On the distance to the site's neighbours and change in volume per atom of point defects in crystals that contain indium

Calculated values of the distance to the site's neighbours and change in volume per atom are given below for 19 point defects in crystals that contain indium. They were obtained with PET-OMat-S, using UPET.

\begin{tabular}{lrrrr}
\hline
crystal & crystal structure & defect & mean distance to neighbours (Å) & change in volume (\%) \\
\hline
La3In8Pb & Pmmm & 6.25\% Cd & 3.38 & -0.2 \\
In & fcc & Sb-doped, cell of 27 atoms & 3.35 & 1.0 \\
In2SbP & R-3m & 25\% Sn & 3.16 & 0.3 \\
LuInAu2 & Heusler & Ag-doped, cell of 32 atoms & 3.02 & 0.1 \\
InCuAgPt & Pmmm & 12.5\% Au & 2.90 & 0.7 \\
InAs & rock salt & 12.5\% Si & 2.85 & -0.3 \\
InP & wurtzite & 12.5\% Sb & 2.77 & 4.4 \\
AlInFe2Co4 & R-3m & 12.5\% Cr & 2.70 & 0.1 \\
AgInTe2 & I-42d & Zn-doped, cell of 32 atoms & 2.68 & -1.7 \\
InTlP2 & Cm & 5.56\% Ge, −2\% biaxial strain in the (11-20) plane & 2.62 & 0.4 \\
VInCd2As4 & I-4 & Au-doped, cell of 32 atoms & 2.58 & -1.0 \\
In3AsN2 & P6\_3mc & 16.7\% Si & 2.58 & -0.7 \\
Al2In2SbP3 & Pm & Ge-doped, cell of 32 atoms & 2.53 & 1.0 \\
AlInAsP & R3m & Ge-doped, cell of 28 atoms & 2.44 & -1.6 \\
Al2Ga3InN6 & P3m1 & Cd-doped, cell of 36 atoms & 2.26 & 2.6 \\
Al3InO6 & Cm & 8.33\% N & 2.09 & 1.4 \\
ScIn3O6 & R3 & Ti-doped, cell of 40 atoms & 2.04 & -0.8 \\
LiInO2 & I4\_1/amd & 12.5\% Ti & 2.02 & 0.0 \\
InN & wurtzite & 4.17\% Mn & 2.00 & -1.0 \\
\hline
\end{tabular}

The values of the distance to the site's neighbours are scattered without apparent order when they are set against the change in volume per atom.